Mean nearest-neighbour distance, formation energy and band gap of crystals that contain indium

For 9 crystals that contain indium I calculated the mean nearest-neighbour distance, formation energy and band gap with r2SCAN, using the unnamed plane-wave code. The results are in the table.

\begin{tabular}{lrrr}
\hline
crystal & mean nearest-neighbour distance (Å) & formation energy (eV/atom) & band gap (eV) \\
\hline
InCuAg (Cm) & 2.6986 & 0.03 & 0.0 \\
InCu3 (P6\_3/mmc) & 2.5960 & -0.01 & 0.0 \\
In3Cu2Au2Sn (Pmm2) & 2.7077 & -0.09 & 0.0 \\
Ga2In2Sb3As (R3m) & 2.6521 & -0.22 & 0.0 \\
AlGa2In2P5 (Cm) & 2.4007 & -0.49 & 1.8 \\
GaIn2Sb3 (I-4m2) & 2.7587 & -0.22 & 0.0 \\
YGaIn2N4 (Cm) & 2.0670 & -0.56 & 0.8 \\
InP (WC type) & 2.7896 & 0.11 & 0.0 \\
Ba2In2O5 (Ima2) & 2.2153 & -2.32 & 1.4 \\
\hline
\end{tabular}

InP had the largest mean nearest-neighbour distance in the table (2.7896 Å), and YGaIn2N4 had the smallest mean nearest-neighbour distance (2.0670 Å). There was a general tendency for a larger band gap to go with a smaller mean nearest-neighbour distance. AlGa2In2P5 and YGaIn2N4 did not fit this. The band gap of AlGa2In2P5 was larger (1.8 eV against 0.8 eV), but its mean nearest-neighbour distance was larger, 2.4007 Å against 2.0670 Å.